We calculated the effective electron mass, minimum direct gap and effective hole mass of 10 crystals that contain silicon at the r2SCAN level with VASP. The values are listed in the table below. Structural relaxation had been carried out with LDA before the present calculations.

```
crystal           electron mass (mₑ)  minimum direct gap (eV)  hole mass (mₑ)
MgSiO3 (C2/m)                   0.44                      5.9            2.45
MgZnSi2O6 (R3)                  0.40                      5.8            2.06
Si2N2O (Cmc2_1)                 0.46                      5.7            2.51
Si3GeO8 (C2/m)                  0.48                      5.0            1.24
SiTe2O6 (P2_1/c)                0.91                      4.2            1.48
Si4GeC5 (R3m)                   0.30                      3.1            0.50
HfSi4GeN8 (R3m)                 0.36                      2.1            0.66
Al2Cd3SiO8 (Cm)                 0.34                      1.6            3.97
SiGe (R-3m)                     0.24                      1.3            0.17
In2Cd3SiO8 (Cm)                 0.18                      0.7            2.07
```

In most cases, a crystal whose effective electron mass is larger also has a minimum direct gap that is larger. A comparison of SiTe2O6 and MgSiO3 runs against this tendency. SiTe2O6 has the larger effective electron mass of the two (0.91 mₑ against 0.44 mₑ), while its minimum direct gap (4.2 eV) is smaller than that of MgSiO3 (5.9 eV).

Si3GeO8 and MgZnSi2O6 also run counter to the trend: although the effective electron mass of Si3GeO8 is larger (0.48 mₑ compared with 0.40 mₑ), its minimum direct gap, at 5.0 eV, is smaller than that of MgZnSi2O6, at 5.8 eV. Of the crystals listed, 7 contain oxygen. Their minimum direct gap averages 4.1 eV, whereas the remaining crystals average 2.2 eV. The values of minimum direct gap span the interval between 0.7 eV, for In2Cd3SiO8, and 5.9 eV, for MgSiO3.